## Calculated maximum gap near the Fermi level and maximum atomic spin moment of point defects in crystals that contain cadmium

We calculated the maximum gap near the Fermi level and maximum atomic spin moment of 8 point defects in crystals that contain cadmium with HSEsol in VASP. The results are collected in the table below. The structures used here are not relaxed with the same method. They were relaxed earlier with PBE.

```
crystal	crystal structure	defect	max. gap near the Fermi level (eV)	max. spin moment of an atom (μB)
Zn3CdO4	P3m1	Cd vacancy, cell of 31 atoms	0.841	0.6
MgCdTe2	P3m1	Bi-doped, cell of 36 atoms	0.998	0.4
CdZnS2	P3m1	Cd vacancy, cell of 35 atoms	1.911	0.3
CdCl2	–	Cd vacancy, sheet, cell of 35 atoms	4.823	0.2
ZnCdSeS	P3m1	N-doped, −1% biaxial strain in the (0001) plane, cell of 36 atoms	1.546	0.2
MgCdS2	P3m1	Ga-doped, cell of 36 atoms	2.223	0.1
Sc2CdS4	I-4	Pb-doped, cell of 35 atoms	1.480	0.1
CdHgSeS	R3m	Hg vacancy, cell of 27 atoms	0.736	0.1
```

For the 5 crystals that contain sulfur, the mean maximum atomic spin moment is 0.2 μB, compared with 0.4 μB for the others. For these crystals, the maximum gap near the Fermi level and the maximum atomic spin moment are not related in any obvious way.